The table below lists the mean nearest-neighbour distance and formation energy of 9 crystals that contain titanium, all calculated with r2SCAN in the unnamed plane-wave code.

| crystal | structure | mean nearest-neighbour distance (Å) | formation energy (eV/atom) |
|---|---|---|---|
| HfTiVN3 | I4mm | 2.07 | −1.645 |
| Ti7TaC4 | R3m | 2.10 | −0.774 |
| BaLaTi2O6 | Fm-3m | 2.15 | −3.474 |
| Zr2TiN3 | I4/mmm | 2.19 | −1.895 |
| TiZnCu2S4 | I-4 | 2.30 | −0.925 |
| Ti4NiPt3Ge4 | P-43m | 2.49 | −0.909 |
| Ti3Ru2W | P4/mmm | 2.67 | −0.542 |
| TiNbMo2 | Heusler | 2.76 | −0.083 |
| Ti2AlCu | I4/mmm | 2.76 | −0.261 |

In general, the formation energy and the mean nearest-neighbour distance go up together, although not in every case. This does not hold for HfTiVN3 and BaLaTi2O6, though: the formation energy of HfTiVN3 is higher (−1.645 eV/atom compared with −3.474 eV/atom), yet its mean nearest-neighbour distance is smaller than that of BaLaTi2O6 (2.07 Å compared with 2.15 Å).

Keep in mind that these calculations cannot show whether every one of these crystals can be made. Some are only known on paper.